# Mean nearest-neighbour distance and elastic constant C13 across crystals of space group P4mm

For 15 crystals of space group P4mm, we calculated the mean nearest-neighbour distance and elastic constant C13. The calculations used MACE-MPA-0 and were carried out in MACE.

```
crystal	mean nearest-neighbour distance (Å)	C13 (GPa)
Fe2Co3Pt3	2.559	182.3
IrRuSiGe	2.551	217.1
Mn2Fe3CoNi4	2.517	120.6
Zr2TiVN4	2.094	138.4
CeB5C	1.795	84.6
AlNi2Sb	2.456	68.0
Co3Ni3Ru2	2.535	168.7
Ga2Fe3Co3Rh2	2.510	157.5
FeCo2Ni3	2.481	155.0
Ta4PBr	2.734	31.4
NiRuSiGe	2.496	150.7
SmYAu2Bi4	3.163	49.2
TiTaW2	2.762	122.2
ZnInCdNi	2.777	70.8
Mn3Co3Ni4	2.508	112.6
```

There is no clear link between the elastic constant C13 and the mean nearest-neighbour distance in these crystals. Crystals that contain ruthenium number 3 here. They have a mean elastic constant C13 of 178.8 GPa, while the others have one of 107.7 GPa.